## Distance to the site's neighbours and density of states near the Fermi level for point defects in crystals that contain vanadium

Quantum ESPRESSO 7.5 calculations with LDA give the distance to the site's neighbours and density of states near the Fermi level listed here for 8 point defects in crystals that contain vanadium.

| crystal | crystal structure | defect | mean distance to neighbours (Å) | DOS within 0.4 eV of the Fermi level (states/eV per atom) |
|---|---|---|---|---|
| V4AlC3 | P6_3/mmc | 16.7% B | 2.0952 | 0.377 |
| TaV2N3 | P-6m2 | 8.33% O | 2.0786 | 0.157 |
| VNi2 | Immm | 25% Pt | 2.5433 | 0.795 |
| ZrVC2 | P4/mmm | B-doped, cell of 32 atoms | 2.2440 | 0.412 |
| VO2 | P4_2/mnm | Cl-doped, cell of 24 atoms | 2.2995 | 0.666 |
| VC | rock salt | 6.25% Ti | 2.0722 | 0.513 |
| Hf2VN3 | P-3m1 | 25% Zr | 2.2379 | 0.517 |
| Sc2VN3 | P-3m1 | Hf-doped, cell of 24 atoms | 2.1530 | 0.331 |

A larger distance to the site's neighbours is mostly found in crystals whose density of states near the Fermi level is higher. VC with 6.25% Ti does not fit this trend. Its density of states near the Fermi level is higher than that of Hf-doped Sc2VN3 (0.513 states/eV per atom against 0.331 states/eV per atom), yet its distance to the site's neighbours is smaller (2.0722 Å against 2.1530 Å). VNi2 with 25% Pt has the highest density of states near the Fermi level in the table, 0.795 states/eV per atom, and TaV2N3 with 8.33% O the lowest, 0.157 states/eV per atom.